Table: density of states near the Fermi level and defect formation energy for point defects in crystals that contain titanium

What follows are 12 point defects in crystals that contain titanium with their density of states near the Fermi level and defect formation energy. Every value comes from our own PBEsol calculations in VASP.

| crystal | crystal structure | defect | DOS within 0.4 eV of the Fermi level (states/eV per atom) | defect formation energy (eV) |
|---|---|---|---|---|
| Hf3TiNbC5 | R3m | Ti-on-Hf antisite (site 1 of 3), cell of 30 atoms | 0.23 | 0.42 |
| TiTa2C3 | Immm | Ti-on-Ta antisite, cell of 30 atoms | 0.30 | -0.59 |
| TiSi2 | Cmcm | Si-on-Ti antisite, cell of 30 atoms | 0.31 | 2.38 |
| HfTiW2O8 | Cmm2 | Hf-on-W antisite (site 2 of 2), cell of 24 atoms | 0.34 | -5.06 |
| Hf3TiN4 | Pm-3m | Ti-on-Hf antisite, cell of 32 atoms | 0.36 | 0.16 |
| ZrTi4N5 | C2/m | Zr-on-Ti antisite (site 1 of 2), cell of 30 atoms | 0.40 | 0.33 |
| TiAlWC | P-6m2 | W-on-Ti antisite, cell of 32 atoms | 0.45 | 1.39 |
| TiTaSiGe | Pmm2 | Ti-on-Ta antisite, cell of 32 atoms | 0.53 | -0.64 |
| ZrTi3Mo4Si8 | C2 | Zr-on-Ti antisite (site 1 of 2), cell of 32 atoms | 0.60 | 0.16 |
| Ti2SiGe | P-6m2 | C interstitial, cell of 37 atoms | 0.61 | 0.00 |
| YTiGe | P4/nmm | Y interstitial, cell of 25 atoms | 0.91 | 3.60 |
| TiCdNi | P-62m | Ni vacancy (next to 3 Cd, 2 Ni and 6 Ti), cell of 26 atoms | 0.98 | 1.86 |

No crystal in the table has a density of states near the Fermi level above that of the Ni vacancy in TiCdNi (0.98 states/eV per atom) or below that of the Ti-on-Hf antisite in Hf3TiNbC5 (0.23 states/eV per atom). Knowing the density of states near the Fermi level of a crystal here does not tell you much about its defect formation energy. Split the table in two: the 3 crystals that contain hafnium average 0.31 states/eV per atom in density of states near the Fermi level, and the rest average 0.57 states/eV per atom. All defects here are neutral. Their energies refer to atoms exchanged with the pure elements.